The table below gives the calculated volume per atom and degree of spin polarisation near the Fermi level of 6 crystals of three elements, obtained with PBE in VASP.

| crystal | structure | volume per atom (Å³) | degree of spin polarisation (%) |
|---|---|---|---|
| Zn2CoTe3 | Imm2 | 28.2 | 14.31 |
| VCrAs2 | P-3m1 | 16.2 | 21.55 |
| Mn2CoPd | P-6m2 | 13.9 | 16.10 |
| Co2NiCu | P-6m2 | 11.2 | 65.81 |
| Fe3CoN | R3m | 10.8 | 38.44 |
| Nb2CrN3 | I4/mmm | 10.3 | 23.00 |

On the whole, the degree of spin polarisation near the Fermi level is lower where the volume per atom is larger. Not every pair fits. Co2NiCu has a volume per atom of 11.2 Å³ and Nb2CrN3 one of 10.3 Å³, yet the degree of spin polarisation near the Fermi level of Co2NiCu (65.81 %) is higher than that of Nb2CrN3 (23.00 %). At the top end, Zn2CoTe3 reaches a volume per atom of 28.2 Å³, and at the bottom end Nb2CrN3 has 10.3 Å³.